The table below lists the density, mean nearest-neighbour distance and density of states near the Fermi level of 15 crystals that contain lead, which I calculated with r2SCAN in VASP 6.6.1. The mean atomic mass did not need a calculation and simply followed from the chemical formula.

| crystal | density (g/cm³) | mean nearest-neighbour distance (Å) | DOS within 0.2 eV of the Fermi level (states/eV per atom) | mean atomic mass (u) |
|---|---|---|---|---|
| PbC5 (P3m1) | 7.6 | 1.69 | 0.1 | 45 |
| SrIr2PbO6 (P-6m2) | 9.4 | 2.18 | 0.5 | 78 |
| Ge2PbC (P-6m2) | 7.2 | 2.19 | 0.1 | 91 |
| Be2PbS3 (P-3m1) | 5.4 | 2.44 | 0.1 | 54 |
| Ni3Pb2Se2 (R-3m) | 9.5 | 2.45 | 0.5 | 107 |
| Si5Sn2Pb (Cmm2) | 4.7 | 2.49 | 0.0 | 73 |
| Cu3Pb (Pmmn) | 10.6 | 2.56 | 0.3 | 99 |
| Ga5GePb2 (P3m1) | 6.9 | 2.63 | 0.4 | 104 |
| Ge2SnPb (R3m) | 6.5 | 2.68 | 0.1 | 118 |
| Si2Sn3Pb3 (Pmm2) | 6.4 | 2.75 | 0.2 | 129 |
| GeSnPb2 (R3m) | 7.2 | 2.80 | 0.2 | 151 |
| Li2InPb (P6_3/mmc) | 5.6 | 2.88 | 0.4 | 84 |
| AgSn2Pb2 (Ccc2) | 9.2 | 2.94 | 0.5 | 152 |
| CdSnPbTe3 (P3m1) | 7.2 | 3.13 | 0.0 | 137 |
| TlPb2 (P6/mmm) | 11.0 | 3.30 | 0.5 | 206 |

- Crystals with a larger mean nearest-neighbour distance mostly had a higher mean atomic mass as well.
- Li2InPb and Ni3Pb2Se2 did not fit this. The mean nearest-neighbour distance of Li2InPb was larger (2.88 Å against 2.45 Å), but its mean atomic mass was lower, 84 u against 107 u.
- Of all the crystals in the table, TlPb2 came out with the largest mean nearest-neighbour distance, 3.30 Å, while PbC5 came out with the smallest mean nearest-neighbour distance, 1.69 Å.